Calculated density and volume per atom of crystals of space group P31m

Calculated values (PET-OMat-S, UPET) of the density and volume per atom for 13 crystals of space group P31m follow. Unlike the other columns, the mean atomic mass needs no calculation beyond the formula.

```
crystal	mean atomic mass (u)	density (g/cm³)	volume per atom (Å³)
FeCoNiPd	70	9.52	12.20
Ni2Cu3PtIr3	120	15.12	13.18
Ga3InSb2N6	54	6.06	14.87
Zn6Se5S	68	4.92	23.04
AlGa5As6	69	4.81	23.76
Mg3SeS2	36	2.46	24.30
Al5InAs6	58	3.96	24.42
Li3Sc2AlAs3I3	62	4.11	25.00
MgCd5S6	65	4.20	25.63
Ga6Sb3AsP2	77	4.93	25.86
Si3Ge6SnPb2	88	5.44	26.81
Cd12TeSe2S9	80	4.83	27.53
Cd2BiAsTe6	127	6.49	32.62
```

Where the density is higher, the mean atomic mass is mostly higher too. Compare Ga3InSb2N6 with AlGa5As6: density 6.06 g/cm³ against 4.81 g/cm³, mean atomic mass 54 u against 69 u. The density of Ga3InSb2N6 is higher, yet its mean atomic mass is lower. AlGa5As6 is less dense than Ga3InSb2N6 although its atoms are heavier. The reason is that they take up more room: 23.76 Å³ against 14.87 Å³ per atom. Density ranges from 2.46 g/cm³ for Mg3SeS2 to 15.12 g/cm³ for Ni2Cu3PtIr3.